# Table of maximum atomic spin moments for crystals that contain hydrogen

Below are the maximum atomic spin moments of 13 crystals that contain hydrogen. They were calculated with r2SCAN. The program was VASP. Before these calculations, the structures were relaxed with another method. That method was PBEsol. The formula of each crystal gives its mean atomic mass. No calculation is involved in that value.

| crystal | max. spin moment of an atom (μB) | mean atomic mass (u) |
|---|---|---|
| EuH2 (Pnma) | 6.52 | 51.3 |
| NdH3C3O6 (R3m) | 2.69 | 21.5 |
| ZrCo2SnH6 (Amm2) | 1.40 | 33.4 |
| CeY2H9 (P-3m1) | 0.90 | 27.3 |
| Co3NiH4 (Pm-3m) | 1.44 | 29.9 |
| FeHSe2 (P2_1/m) | 1.50 | 53.7 |
| FeHO2 (C2/c) | 3.99 | 22.2 |
| CeLu2H9 (P-3m1) | 0.88 | 41.6 |
| SrLiTiH6 (F-43m) | 0.79 | 16.5 |
| EuH2 (rutile) | 6.49 | 51.3 |
| LiVH4 (I4_1md) | 1.83 | 10.3 |
| FeH4Cl2O2 (C2/m) | 3.64 | 18.1 |
| AlFe3H (Pm-3m) | 2.41 | 39.1 |

The maximum atomic spin moment does not follow the mean atomic mass in any clear way here. No crystal in the table has a maximum atomic spin moment above that of EuH2 (Pnma), which is 6.52 μB. None has a maximum atomic spin moment below that of SrLiTiH6, which is 0.79 μB.

Calculations of this kind do not show whether these crystals can be made. Some of them exist only on paper.